### Calculated maximum gap near the Fermi level, change in volume per atom and distance to the site's neighbours for sulfur-doped crystals

Here we look at 11 sulfur-doped crystals. For each one the table gives maximum gap near the Fermi level, change in volume per atom and distance to the site's neighbours, calculated with GFN1-xTB using tblite 0.8.0.

```
crystal  crystal structure                                                            defect  max. gap near the Fermi level (eV)  change in volume (%)  mean distance to neighbours (Å)
ZrSe2               Pca2_1                                         S-doped, cell of 24 atoms                               0.411                -0.786                             2.72
WMoSe4                Pmma                                         S-doped, cell of 24 atoms                               1.212                -0.764                             2.45
B3As2P                Imm2                                         S-doped, cell of 30 atoms                               1.656                -0.754                             2.00
BAs            zinc blende                                         S-doped, cell of 32 atoms                               1.393                -0.712                             2.01
WSe2              P6_3/mmc                                         S-doped, cell of 24 atoms                               1.343                -0.675                             2.42
WMo2Se6                 Cm                                         S-doped, cell of 27 atoms                               1.212                -0.659                             2.43
CuCl           zinc blende                                         S-doped, cell of 32 atoms                               1.619                -0.443                             2.27
B3AsP2                Imm2                                         S-doped, cell of 30 atoms                               1.901                -0.404                             2.02
BP             zinc blende                                         S-doped, cell of 54 atoms                               1.980                 0.158                             2.02
BN                   I-4m2  S-doped, −2% biaxial strain in the (001) plane, cell of 32 atoms                               7.085                 3.095                             1.75
B3PN2                   Cm                                         S-doped, cell of 36 atoms                               1.716                 4.049                             1.92
```

S-doped B3PN2 has the largest change in volume per atom in the table, 4.049 %. At the other end, S-doped ZrSe2 has the smallest change in volume per atom, -0.786 %. Most crystals with a larger maximum gap near the Fermi level also have a larger change in volume per atom. This is a tendency, not a strict rule. Not every pair fits. Compare S-doped B3As2P (maximum gap near the Fermi level 1.656 eV, change in volume per atom -0.754 %) with S-doped WMo2Se6 (maximum gap near the Fermi level 1.212 eV, change in volume per atom -0.659 %). The maximum gap near the Fermi level is larger for S-doped B3As2P, and yet the change in volume per atom is smaller. Of the crystals in the table, 6 contain boron. These have a mean change in volume per atom of 0.905 %. The other crystals have a mean of -0.665 %.